Results for crystals of four elements: bulk modulus and density

Listed below are the bulk modulus and density of 8 crystals of four elements, each computed at the Stillinger-Weber level with LAMMPS 22 Jul 2025.

| crystal | structure | bulk modulus (GPa) | density (g/cm³) |
|---|---|---|---|
| Zn4Te2SeS | C2 | 82 | 5.229 |
| Zn5Te2SeS2 | C222_1 | 82 | 5.026 |
| Zn8TeSe3S4 | Pm | 81 | 4.758 |
| Zn3Hg3Se2S4 | P1 | 75 | 6.403 |
| Zn3CdTe3S | Pm | 60 | 5.489 |
| CdHgSeS | I-4m2 | 58 | 6.665 |
| ZnCd3Te2Se2 | Amm2 | 52 | 5.775 |
| Zn2Cd3HgTe6 | Cm | 46 | 6.210 |

- A tendency was seen for the density to be lower in crystals with a higher bulk modulus.
- The trend was broken by Zn3Hg3Se2S4 and ZnCd3Te2Se2: although the bulk modulus was higher for Zn3Hg3Se2S4 (75 GPa) than for ZnCd3Te2Se2 (52 GPa), the density of Zn3Hg3Se2S4 was higher, at 6.403 g/cm³ against 5.775 g/cm³.
- Another exception concerned CdHgSeS and Zn2Cd3HgTe6. The bulk modulus of CdHgSeS, 58 GPa, was higher than the 46 GPa of Zn2Cd3HgTe6, whereas its density, 6.665 g/cm³, was higher than the 6.210 g/cm³ found for Zn2Cd3HgTe6.
- The mean bulk modulus was 54 GPa among the 4 crystals that contain cadmium and 80 GPa among those that did not.

These calculations did not establish whether every crystal listed can be synthesised. Some are known only as hypothetical structures.